Calculated data: density of states near the Fermi level and distance to the site's neighbours of 13 point defects in crystals that contain sulfur. Method: LDA. Program: VASP.

| crystal | crystal structure | defect | DOS within 0.4 eV of the Fermi level (states/eV per atom) | mean distance to neighbours (Å) |
|---|---|---|---|---|
| FeS | – | 25% Au, sheet | 0.74 | 2.3983 |
| ZrS | P4/nmm | Se-doped, cell of 32 atoms | 0.58 | 2.7123 |
| TaNbS4 | P6_3/mmc | 12.5% As | 0.54 | 2.6558 |
| TaMoSe3S | P3m1 | 16.7% P | 0.42 | 2.4402 |
| NbWSe2S2 | P-6m2 | 25% As | 0.41 | 2.7601 |
| CuS | Cmcm | 16.7% P | 0.41 | 2.1984 |
| CdCoSb2S2 | Pm | P-doped, cell of 24 atoms | 0.41 | 2.4400 |
| TaWSe2S2 | P3m1 | Sb-doped, cell of 24 atoms | 0.35 | 2.8497 |
| ReWMo2S8 | Pmm2 | 12.5% P | 0.33 | 2.4085 |
| TaPbS2 | P6_3/mmc | Bi-doped, cell of 32 atoms | 0.28 | 2.8530 |
| Pt2Se3S | P3m1 | 16.7% Sb | 0.27 | 2.5980 |
| TaMoS4 | P-6m2 | 25% Sb | 0.22 | 2.5865 |
| Hg2TeS | R3m | Au-doped, cell of 28 atoms | 0.16 | 2.5285 |

For density of states near the Fermi level, the top value is 0.74 states/eV per atom, for FeS with 25% Au. The bottom value is 0.16 states/eV per atom, for Au-doped Hg2TeS. The density of states near the Fermi level does not follow the distance to the site's neighbours in any clear way in these data.